### Nitrogen interstitials: maximum shift of a host atom and defect formation energy

The following table collects maximum shift of a host atom and defect formation energy for 8 nitrogen interstitials. These are calculated values, obtained with PBEsol using VASP.

```
crystal   crystal structure                            defect  max. shift of a host atom (Å)  defect formation energy (eV)
Ti3TaAl8                 Cm  N interstitial, cell of 25 atoms                            0.1                          −1.3
TaAs                WC type  N interstitial, cell of 37 atoms                            0.1                           0.3
AlNiCu                 I4mm  N interstitial, cell of 28 atoms                            0.5                           0.9
TaN                 WC type  N interstitial, cell of 37 atoms                            0.6                           4.4
La4B2N5                C2/m  N interstitial, cell of 34 atoms                            0.6                           0.0
ZrHfN2                P-3m1  N interstitial, cell of 33 atoms                            0.7                           2.9
La2NCl3                Ibam  N interstitial, cell of 25 atoms                            1.1                           1.7
IrO2               P4_2/mnm  N interstitial, cell of 25 atoms                            1.3                           3.6
```

There is a tendency in the table for the defect formation energy to be higher where the maximum shift of a host atom is larger. We should not read too much into this tendency. For the N interstitial in La2NCl3 the maximum shift of a host atom is 1.1 Å and for the N interstitial in TaN it is 0.6 Å, so the N interstitial in La2NCl3 has the larger maximum shift of a host atom. Its defect formation energy, however, is lower, at 1.7 eV against 4.4 eV. The 3 crystals that contain tantalum have a mean maximum shift of a host atom of 0.3 Å, while the others average 0.8 Å. These energies describe neutral defects, where any added or removed atoms are exchanged with the pure elements.